This table covers 12 crystals of space group I4/mcm that contain sulfur. Their lattice parameter a and formation energy were obtained from calculations with PBE in VASP. The column for mean atomic mass reflects only the formula of each crystal, not any calculated property.

| crystal | a (Å) | formation energy (eV/atom) | mean atomic mass (u) |
|---|---|---|---|
| CdPbS2 | 7.33 | −0.42 | 95.9 |
| BaHfS3 | 6.97 | −1.85 | 82.4 |
| BaHo2FeS5 | 7.66 | −1.95 | 75.9 |
| BaDy2NiS5 | 7.61 | −1.93 | 75.7 |
| BaSm2FeS5 | 7.81 | −1.97 | 72.7 |
| BaNd2FeS5 | 7.89 | −1.98 | 71.3 |
| BaNd2MnS5 | 7.91 | −2.05 | 71.2 |
| BaPr2CoS5 | 7.92 | −1.95 | 70.9 |
| BaPr2FeS5 | 7.93 | −1.98 | 70.6 |
| BaPr2MnS5 | 7.96 | −2.05 | 70.5 |
| SrDy2MnS5 | 7.64 | −1.98 | 69.8 |
| CaOsS3 | 5.90 | −0.66 | 65.3 |

Where the formation energy is higher, the lattice parameter a is usually smaller. BaPr2CoS5 has a higher formation energy than SrDy2MnS5 (−1.95 eV/atom against −1.98 eV/atom), yet its lattice parameter a is larger, at 7.92 Å against 7.64 Å. The tendency is also broken by BaPr2FeS5 and BaNd2MnS5, since the higher formation energy belongs to BaPr2FeS5 (−1.98 eV/atom, against −2.05 eV/atom for BaNd2MnS5) while BaPr2FeS5 has the larger lattice parameter a (7.93 Å, against 7.91 Å). BaPr2MnS5 shows the largest lattice parameter a in the table (7.96 Å), while CaOsS3 shows the smallest lattice parameter a (5.90 Å). The mean lattice parameter a is 7.74 Å for the 9 crystals that contain barium and 6.96 Å for all other crystals in the table. The results say nothing about whether all of these crystals can be produced, and some are purely hypothetical.